**Electron–phonon coupling constant and mean nearest-neighbour distance computed for crystals that contain gold**

The table lists 9 crystals that contain gold with their electron–phonon coupling constant and mean nearest-neighbour distance. Every value comes from my PBEsol calculations in the unnamed code.

| crystal | electron–phonon coupling λ | mean nearest-neighbour distance (Å) |
|---|---|---|
| Ag3Au (I4/mmm) | 0.136 | 2.8680 |
| InAu2Pd (P4/mmm) | 0.418 | 2.8630 |
| AgAu3 (P-3m1) | 0.175 | 2.8624 |
| AgAu5 (R32) | 0.197 | 2.8575 |
| MgAu (CsCl type) | 0.369 | 2.8210 |
| In3Au2 (P-3m1) | 0.768 | 2.8041 |
| AuSn2 (R-3m) | 0.708 | 2.8020 |
| SrCuAuGe2 (I-4m2) | 0.491 | 2.6917 |
| InNi2Au (P4/mmm) | 0.112 | 2.6740 |

In this table, electron–phonon coupling constant does not follow mean nearest-neighbour distance in any consistent direction. Take Ag3Au and InAu2Pd: the mean nearest-neighbour distance hardly differs (2.8680 Å against 2.8630 Å), while the electron–phonon coupling constant goes from 0.136 to 0.418.